## Films with (100) faces and their calculated density of states near the Fermi level, work function and mean nearest-neighbour distance

Calculations with VASP at the LDA level yielded the density of states near the Fermi level, work function and mean nearest-neighbour distance reported below for 11 films with (100) faces.

| crystal | crystal structure | film | DOS within 0.2 eV of the Fermi level (states/eV per atom) | work function (eV) | mean nearest-neighbour distance (Å) |
|---|---|---|---|---|---|
| NbW(100) | Cmmm | 9.6 Å | 1.22 | 4.2 | 2.68 |
| TaNbAsP(100) | Imm2 | 5.0 Å | 0.81 | 4.8 | 2.46 |
| TaW5(100) | P2/m | 8.2 Å | 0.84 | 4.5 | 2.58 |
| Cu2IN(100) | I-4m2 | 3.5 Å | 0.88 | 5.3 | 1.93 |
| NiPtSi2(100) | Pmn2_1 | 5.2 Å | 0.43 | 4.9 | 2.28 |
| WMoN2(100) | Pnnm | 4.9 Å | 0.45 | 5.0 | 2.07 |
| NiRu(100) | C2/m | 8.3 Å | 1.37 | 5.4 | 2.50 |
| Cr3Fe2(100) | C2/m | 5.7 Å | 1.45 | 4.7 | 2.24 |
| TiNb2Al9(100) | C2/m | 13.6 Å | 0.52 | 4.5 | 2.66 |
| PdPtSi2(100) | Pmn2_1 | 5.3 Å | 0.43 | 5.0 | 2.37 |
| Hf2Si(100) | I4/mcm | 12.9 Å | 0.64 | 3.2 | 2.67 |

In general, a larger work function goes along with a smaller mean nearest-neighbour distance in this set. Not all pairs follow the trend. For NiRu(100), the work function is larger than for Cr3Fe2(100) (5.4 eV against 4.7 eV), while the mean nearest-neighbour distance of NiRu(100) (2.50 Å) is larger than that of Cr3Fe2(100) (2.24 Å).